**Crystals that contain yttrium: minimum direct gap and formation energy**

Below you'll find 16 crystals that contain yttrium with their minimum direct gap and formation energy. These are calculated values. The method was PBEsol, run in GPAW. Mean atomic mass needs no calculation here. The formula alone gives it.

```
crystal     structure  minimum direct gap (eV)  mean atomic mass (u)  formation energy (eV/atom)
Y2CdSe4        spinel                     0.49                    87                     -1.5096
Y2Se3           P-3m1                     1.50                    83                     -1.7815
Y4AlGaAs6        P3m1                     0.55                    75                     -0.7017
Y2Se2S          P-6m2                     1.58                    74                     -1.7107
YAgSO             R3m                     1.11                    61                     -1.7625
LaYTa2O8           P2                     4.12                    60                     -3.2933
YInN2            C2/m                     0.57                    58                     -0.8396
YTaPb2F12        C222                     4.33                    57                     -3.1267
YHSe            P-6m2                     1.76                    56                     -1.5421
CsRbNaYCl6      F-43m                     5.05                    54                     -2.1928
Y6ScInN8         C2/m                     0.68                    50                     -1.6178
YSc2In2N5        Immm                     1.16                    48                     -1.0901
YSc2In2N5          Cm                     1.33                    48                     -1.1017
Y4Zr3HfO14       R-3m                     2.80                    47                     -3.5823
Y2TiSnO6          R32                     1.00                    44                     -2.7139
Y3ScO6           P3m1                     4.15                    41                     -3.5850
```

CsRbNaYCl6 comes out with the largest minimum direct gap, 5.05 eV. At the other end is Y2CdSe4, with 0.49 eV. Formation energy and minimum direct gap mostly move in opposite directions. Where the formation energy is higher, the minimum direct gap is usually smaller. YHSe is one case that doesn't fit. Its formation energy of -1.5421 eV/atom is higher than the -2.7139 eV/atom of Y2TiSnO6. Its minimum direct gap of 1.76 eV is larger than the 1.00 eV of Y2TiSnO6. A further case is CsRbNaYCl6 next to Y4Zr3HfO14. The formation energy is -2.1928 eV/atom for CsRbNaYCl6 and -3.5823 eV/atom for Y4Zr3HfO14, which makes it higher for CsRbNaYCl6. The minimum direct gap of CsRbNaYCl6, at 5.05 eV, is still larger than that of Y4Zr3HfO14, at 2.80 eV. Split the table by whether the crystals contain indium. The 4 that do average 0.94 eV in minimum direct gap, the others 2.37 eV.

These results do not tell us which of the crystals can be made. Some have never been made and exist only on paper.